**Computed band gaps in crystals that contain gallium**

I ran MS2 calculations in GPAW 26.7.0 for 7 crystals that contain gallium, and the table gives the resulting band gaps. The structures were not relaxed in these runs, as that had already been done with PBE. The mean atomic mass was derived from the formula rather than from the runs.

| crystal | band gap (eV) | mean atomic mass (u) |
|---|---|---|
| LiGaTe2 (I-42d) | 1.991 | 83 |
| GaAgTe2 (I-42d) | 0.412 | 108 |
| Ga2In2SbAsP2 (Pmm2) | 0.000 | 78 |
| AlGaInB3P3N3 (P3) | 0.846 | 32 |
| GaP (wurtzite) | 1.764 | 50 |
| GaInO3 (R-3) | 1.620 | 47 |
| GaCuSeS (Pmm2) | 0.209 | 61 |

In terms of band gap, LiGaTe2 was at the top with 1.991 eV and Ga2In2SbAsP2 at the bottom with 0.000 eV. In this table the band gap and the mean atomic mass showed no clear relation.